For 17 crystals that contain gallium, the band gap, effective hole mass and effective electron mass given here were obtained from calculations with GLLB-SC, performed in GPAW 26.7.0. The atomic positions and cell shapes were taken from earlier relaxations carried out with r2SCAN.

```
crystal,structure,band gap (eV),hole mass (mₑ),electron mass (mₑ)
Ga8Sb2As3P3,Pm,0.46,0.12,0.057
Ga2In2AsP3,Amm2,1.28,0.18,0.088
Ga2AsP,Cm,1.87,0.18,0.093
Ga2AsP,R3m,1.78,0.18,0.111
GaAgSeS,I2_12_12_1,1.76,0.42,0.137
Al5GaSb6,Cm,1.49,0.18,0.142
AlGaIn2P4,P-4m2,2.32,0.26,0.156
Ga2Se3,Cc,2.23,0.42,0.180
YGaN2,P-4m2,1.55,1.60,0.245
ZnGa2S4,I-4,3.99,0.51,0.252
GaAlN2,Pca2_1,4.75,0.69,0.273
Al2GaInP4,Pm,2.54,0.44,0.293
MgGa2O4,Imma,5.11,1.05,0.319
AlGa3O6,R3,5.76,1.69,0.324
GaTlS2,I4/mcm,1.79,0.82,0.337
Ga2BP3,Imm2,1.42,0.26,0.348
Al2GaN3,I4/mmm,4.50,0.83,0.580
```

A larger effective hole mass is, for the most part, accompanied by a larger effective electron mass. A counterexample is provided by YGaN2 and Ga2BP3. With an effective hole mass of 1.60 mₑ, YGaN2 exceeds the 0.26 mₑ of Ga2BP3 in this respect, yet its effective electron mass is smaller: 0.245 mₑ, as opposed to 0.348 mₑ for Ga2BP3.